We calculate band gaps for 6 crystals of three elements with HSE03, using the unnamed plane-wave code, and list them below. A prior relaxation with r2SCAN+D3(BJ) supplies the structures used here. The mean atomic mass is not a calculated result. It follows from the formula.

```
crystal  structure  mean atomic mass (u)  band gap (eV)
TiSnS4       P-6m2                  49.1            0.5
VBiC2       P6_3mc                  71.0            0.4
WSnS4        P-6m2                  71.8            0.4
NbBiC2      P6_3mc                  81.5            0.7
Sn4Se7S         Cm                  88.3            1.2
TaBiC2      P6_3mc                 103.5            1.2
```

The series VBiC2 0.4 eV, NbBiC2 0.7 eV, TaBiC2 1.2 eV shows the band gap increasing steadily down the group. As a rule, where the mean atomic mass is higher, the band gap is larger too. Exceptions exist, among them WSnS4 and TiSnS4. The mean atomic mass of WSnS4 is higher (71.8 u versus 49.1 u), while its band gap is smaller (0.4 eV versus 0.5 eV).